# Table of crystals of four elements with effective hole mass, band gap and formation energy

11 crystals of four elements, each with its effective hole mass, band gap and formation energy. The numbers come from my RPBE+D3 calculations in VASP.

| crystal | hole mass (mₑ) | band gap (eV) | formation energy (eV/atom) |
|---|---|---|---|
| Si2GeSnO8 (P1) | 3.19 | 3.08 | −2.03 |
| KLiH2Se2 (P-4m2) | 1.04 | 2.33 | −0.56 |
| MgZn2CdS4 (Pm) | 0.55 | 2.10 | −0.93 |
| AlGaIn2O6 (P-6m2) | 2.04 | 1.69 | −1.93 |
| AlGaCdTe4 (I-4) | 0.29 | 1.49 | −0.43 |
| MgZn2CdTe4 (Pm) | 0.29 | 1.13 | −0.49 |
| Mg2Zn4Te3Se3 (P3m1) | 0.30 | 0.80 | −0.67 |
| Bi2TeSeS (Pm) | 0.28 | 0.58 | −0.33 |
| BiSbTe2Se (R3m) | 0.25 | 0.48 | −0.22 |
| AlGaIn2S6 (P-6m2) | 0.91 | 0.32 | −0.69 |
| Ag3Bi2SbS6 (P-3m1) | 0.29 | 0.30 | −0.30 |

Where the formation energy is higher, the band gap is mostly smaller. Compare AlGaCdTe4 and AlGaIn2S6. The formation energy of AlGaCdTe4 is higher (−0.43 eV/atom against −0.69 eV/atom), but its band gap, 1.49 eV, is larger than that of AlGaIn2S6, 0.32 eV. The 3 crystals that contain bismuth have a mean band gap of 0.45 eV. The others average 1.62 eV.